Below are the elastic constant C33 and Debye temperature of 12 crystals that contain tantalum. All values were calculated with PBEsol in Quantum ESPRESSO.

```
crystal    structure  C33 (GPa)  elastic Debye temperature (K)
TaNb7         I4/mmm        270                         246.32
LiTaTe2     P6_3/mmc         77                         246.50
LiTaSe2     P6_3/mmc        111                         322.75
CaTa2O6        P-31m        107                         387.89
Ta2C       CdI2 type        526                         436.72
TaAlPb2O6     P4/mmm        301                         481.74
NaLiTa2O6         R3        243                         496.73
NaTaN2          R-3m        203                         510.55
TaMoN         P4/nmm        566                         538.25
Li2TaSbO6         R3        286                         597.77
TaB2          P6/mmm        482                         656.01
ZrTi2TaN4       P4mm        604                         675.87
```

The Debye temperature and the elastic constant C33 tend to rise together: a higher Debye temperature usually goes with a higher elastic constant C33. The tendency does not hold for CaTa2O6 and TaNb7. Although the Debye temperature of CaTa2O6 is higher (387.89 K against 246.32 K), its elastic constant C33 is lower (107 GPa against 270 GPa).

The tendency also fails for NaTaN2 and Ta2C. Although NaTaN2 has the higher Debye temperature, 510.55 K against 436.72 K for Ta2C, its elastic constant C33 of 203 GPa is lower than that of Ta2C, which is 526 GPa. Taking the 3 crystals that contain nitrogen separately, their mean Debye temperature is 574.89 K, compared with 430.27 K for the remaining crystals. The Debye temperature ranges from 246.32 K for TaNb7 to 675.87 K for ZrTi2TaN4.